Computed values of volume per atom and maximum atomic spin moment for crystals that contain fluorine

The volume per atom and maximum atomic spin moment of 12 crystals that contain fluorine were obtained from PBE+U calculations run in VASP, and the results are tabulated here.

| crystal | structure | volume per atom (Å³) | max. spin moment of an atom (μB) |
|---|---|---|---|
| MgMn5O7F | R3m | 11.9 | 4.6 |
| CaLiCrF6 | P-31c | 12.8 | 2.9 |
| CoNiAg2F7 | C2/m | 13.3 | 3.1 |
| MgCrAg2F7 | Imma | 13.8 | 2.9 |
| K2FeCoF7 | Imma | 15.1 | 4.4 |
| Cs3Mg2NiF9 | P6_3/mmc | 15.9 | 1.9 |
| Ba3SrMn4F16 | Cm | 16.4 | 4.7 |
| K3Mn2F9 | P1 | 16.7 | 3.8 |
| CsRb2Mn3F9 | P6_3/mmc | 17.1 | 4.7 |
| KCdFeF6 | Imma | 17.1 | 4.4 |
| Cs2KCo2F7 | Fmmm | 17.3 | 2.8 |
| BaCo2F8 | I4/mmm | 25.3 | 3.2 |

The largest volume per atom in the table, 25.3 Å³, was found for BaCo2F8. The smallest, 11.9 Å³, was found for MgMn5O7F. No clear relation between the maximum atomic spin moment and the volume per atom was seen in this table.